# Calculated mean nearest-neighbour distance, density and formation energy for a set of crystals of space group P-1

Here are the calculated mean nearest-neighbour distance, density and formation energy for 9 crystals of space group P-1, obtained with PBEsol in VASP 6.6.1.

| crystal | mean nearest-neighbour distance (Å) | density (g/cm³) | formation energy (eV/atom) |
|---|---|---|---|
| LiV4BiO12 | 1.78 | 4.79 | -2.250 |
| TaVS5 | 2.25 | 5.09 | -0.737 |
| La3GeI5 | 3.01 | 5.31 | -1.470 |
| TaVO5 | 1.80 | 6.70 | -2.595 |
| TaVSe5 | 2.44 | 7.04 | -0.512 |
| PdPt3Se4S4 | 2.29 | 7.39 | -0.293 |
| TaNbW2Si8 | 2.63 | 8.63 | -0.500 |
| NbMo3 | 2.72 | 10.01 | -0.083 |
| Pt4Se3S | 2.37 | 11.61 | -0.317 |

The formation energy is highest for NbMo3 (-0.083 eV/atom) and lowest for TaVO5 (-2.595 eV/atom). In most cases, the crystal with the higher formation energy also has the higher density. Not every pair follows the tendency. TaVS5 has a higher formation energy than TaVO5 (-0.737 eV/atom against -2.595 eV/atom), yet its density of 5.09 g/cm³ is lower than the 6.70 g/cm³ of TaVO5. Down one group, with the rest of the formula fixed, the formation energy rises at each step: TaVO5 -2.595 eV/atom, TaVS5 -0.737 eV/atom, TaVSe5 -0.512 eV/atom.